Effective hole mass and minimum direct gap for a set of crystals of space group I-4m2

FLEUR calculations with WC gave the effective hole mass and minimum direct gap of the 11 crystals of space group I-4m2 in the table. Relaxation of the structures had been done earlier, with PBEsol. The mean atomic mass is not a calculated result but follows from the formula.

```
crystal,hole mass (mₑ),minimum direct gap (eV),mean atomic mass (u)
Sc2AlN3,4.252,2.35,26.49
YSc2InN4,0.386,0.70,43.71
AlB2PN2,0.376,1.13,17.93
Al2GaP3,0.296,1.73,36.10
AlGa2AsP2,0.215,1.32,50.55
Al3SbAs2,0.205,1.09,58.76
AlGa2As2P,0.167,1.22,57.87
AlGa2SbP2,0.159,0.45,58.36
ZnCd2Te2Se,0.134,0.52,104.06
Ga3SbP2,0.116,0.41,65.48
AlGa2Sb2P,0.107,0.49,73.49
```

Sorting by mean atomic mass roughly reverses the order by effective hole mass, with smaller effective hole masses mostly among crystals of higher mean atomic mass. The tendency fails for Sc2AlN3 compared with AlB2PN2. Its mean atomic mass is higher (26.49 u against 17.93 u), but its effective hole mass is larger (4.252 mₑ against 0.376 mₑ). The 3 crystals that contain nitrogen have a mean effective hole mass of 1.671 mₑ, the others one of 0.175 mₑ. Sc2AlN3 has the largest effective hole mass in the table (4.252 mₑ), and AlGa2Sb2P has the smallest effective hole mass (0.107 mₑ).